The table holds calculated maximum atomic spin moment and gap between filled and empty levels of 6 point defects in crystals that contain magnesium. Method: r2SCAN+D3(BJ). Program: VASP.

| crystal | crystal structure | defect | max. spin moment of an atom (μB) | gap between filled and empty levels (eV) |
|---|---|---|---|---|
| Mg2H2O3 | P-3m1 | N-doped, cell of 28 atoms | 0.566 | 1.167 |
| MgZnCl4 | P-4m2 | 12.5% Se | 0.544 | 1.276 |
| MgI2 | CdI2 type | Se-doped, cell of 27 atoms | 0.451 | 0.809 |
| Mg3H4O5 | P-3m1 | Sb-doped, cell of 48 atoms | 0.309 | 0.715 |
| Mg3ICl5 | P31m | Cu interstitial, cell of 28 atoms | 0.257 | 0.864 |
| MgSnO2 | Cm | F-doped, cell of 32 atoms | 0.026 | 0.369 |

A larger maximum atomic spin moment mostly goes with a larger gap between filled and empty levels. Compare N-doped Mg2H2O3 and MgZnCl4 with 12.5% Se. For N-doped Mg2H2O3, the maximum atomic spin moment is 0.566 μB, for MgZnCl4 with 12.5% Se it is 0.544 μB. So the maximum atomic spin moment of N-doped Mg2H2O3 is larger. But the gap between filled and empty levels of N-doped Mg2H2O3, 1.167 eV, is smaller than that of MgZnCl4 with 12.5% Se, 1.276 eV. MgZnCl4 with 12.5% Se has the largest gap between filled and empty levels in the table, 1.276 eV. The smallest gap between filled and empty levels belongs to F-doped MgSnO2, with 0.369 eV.